**Computed band gaps across crystals that contain tungsten**

This section collects band gaps for 8 crystals that contain tungsten. The values are results of AM05 calculations carried out with ABINIT. Structural relaxation had been done separately, with PBE, prior to the calculations reported here. Only the mean atomic mass is not a calculated quantity here. It is fixed by the formula.

```
crystal   structure  mean atomic mass (u)  band gap (eV)
WMoO6          P4mm                 46.97           0.15
WSi2         I4/mmm                 80.00           0.00
W2B          I4/mcm                126.16           0.00
WO3          P4/nmm                 57.96           0.55
Li6WSiO8         Pm                 23.85           3.29
WMoO6          P4/n                 46.97           0.51
W5Mo2        I4/mmm                158.73           0.00
WMoSi4         Cmmm                 65.36           0.00
```

The 4 crystals that contain oxygen have a mean band gap of 1.12 eV, the others one of 0.00 eV. The mean atomic mass and the band gap tend to move in opposite directions: a higher mean atomic mass usually comes with a smaller band gap. Against this trend, WO3 has a higher mean atomic mass than WMoO6 (P4mm) (57.96 u versus 46.97 u), and still the band gap of WO3 is larger: 0.55 eV against 0.15 eV.